## Minimum direct gap and surface energy relative to the bulk and H2 of films that contain silicon

Calculations with PBE in GPAW provide the minimum direct gap and surface energy relative to the bulk and H2 of the 14 films that contain silicon shown in the table below.

```
crystal         crystal structure              film  minimum direct gap (eV)  surface energy against bulk and H2 (J/m²)
Si7Ge(010)                   Cmm2  14.2 Å, H-capped                     0.69                                       0.43
Si2Ge(001)                   C2/c   6.5 Å, H-capped                     1.22                                       0.15
Si3GeSn2(010)                  Cm   4.1 Å, H-capped                     1.81                                       0.21
SiGe3(11-20)                  R3m   6.0 Å, H-capped                     1.50                                       0.29
SiSn(110)             zinc blende   4.3 Å, H-capped                     2.01                                       0.27
SiGe(0001)                   R-3m   6.5 Å, H-capped                     1.32                                       0.27
Si3Ge(010)                 P2_1/m   5.8 Å, H-capped                     2.42                                       0.19
Si3Sn(100)                   Pmma   6.0 Å, H-capped                     0.94                                       0.13
Si2Sn(100)                  I-4m2   8.3 Å, H-capped                     0.82                                       0.19
Si4Ge(100)                   C2/m  16.9 Å, H-capped                     0.94                                       0.27
SiGe4(001)                   C2/m   5.5 Å, H-capped                     2.03                                       0.52
SiGe2(100)                   C2/m  12.0 Å, H-capped                     1.02                                       0.26
SiC(11-20)               wurtzite   9.3 Å, H-capped                     2.86                                      -0.05
SiGe4Sn(11-20)               P3m1   8.3 Å, H-capped                     1.16                                       0.26
```

The minimum direct gap and the surface energy relative to the bulk and H2 show no discernible correlation here. SiSn(110) and SiGe4(001) have nearly the same minimum direct gap, 2.01 eV and 2.03 eV, yet clearly different values of surface energy relative to the bulk and H2, 0.27 J/m² and 0.52 J/m².